# Debye temperature, bulk modulus, mean nearest-neighbour distance and Young's modulus of crystals of space group P4/nmm

The table below lists the Debye temperature, bulk modulus, mean nearest-neighbour distance and Young's modulus of 8 crystals of space group P4/nmm, all calculated with PBEsol in VASP.

| crystal | elastic Debye temperature (K) | bulk modulus (GPa) | mean nearest-neighbour distance (Å) | Young's modulus (GPa) |
|---|---|---|---|---|
| ScInN2 | 624 | 194.3 | 2.23 | 302.63 |
| CaMgSi | 470 | 51.2 | 2.86 | 89.17 |
| CoSiGe | 396 | 153.7 | 2.34 | 139.73 |
| SrMgSi | 367 | 45.2 | 2.95 | 79.29 |
| KLaHfO4 | 352 | 96.4 | 2.16 | 116.51 |
| PtSi | 351 | 203.0 | 2.42 | 222.97 |
| BaMgSi | 280 | 37.4 | 3.00 | 61.61 |
| AgPb | 129 | 59.3 | 2.94 | 37.53 |

On the whole, the bulk modulus follows the Young's modulus: where the Young's modulus is higher, the bulk modulus tends to be higher too. One exception to this is SrMgSi, which has a higher Young's modulus than AgPb (79.29 GPa against 37.53 GPa), yet its bulk modulus of 45.2 GPa is lower than the 59.3 GPa of AgPb. Of all the crystals in the table, PtSi has the highest bulk modulus at 203.0 GPa, while BaMgSi has the lowest at 37.4 GPa.